Calculated values of band gap and effective electron mass for 7 crystals that contain antimony follow. Method: HLE16, program: VASP 6.6.1. The calculations used structures previously relaxed with r2SCAN.

\begin{tabular}{lrrr}
\hline
crystal & structure & band gap (eV) & electron mass (mₑ) \\
\hline
Al6SbAsP4 & C222 & 2.154 & 0.320 \\
Ga6SbAsP4 & C222 & 1.276 & 0.104 \\
Al4SbAs2P & R3m & 1.120 & 0.163 \\
Hf2AlPt2Sb & I-42d & 0.821 & 0.796 \\
LiScRhSb & F-43m & 0.686 & 0.511 \\
Zn4Sn4Sb2AsP5 & P1 & 0.605 & 0.073 \\
LiLuRhSb & F-43m & 0.311 & 0.274 \\
\hline
\end{tabular}

No clear relation between effective electron mass and band gap appears in this table. The effective electron mass is largest for Hf2AlPt2Sb at 0.796 mₑ and smallest for Zn4Sn4Sb2AsP5 at 0.073 mₑ.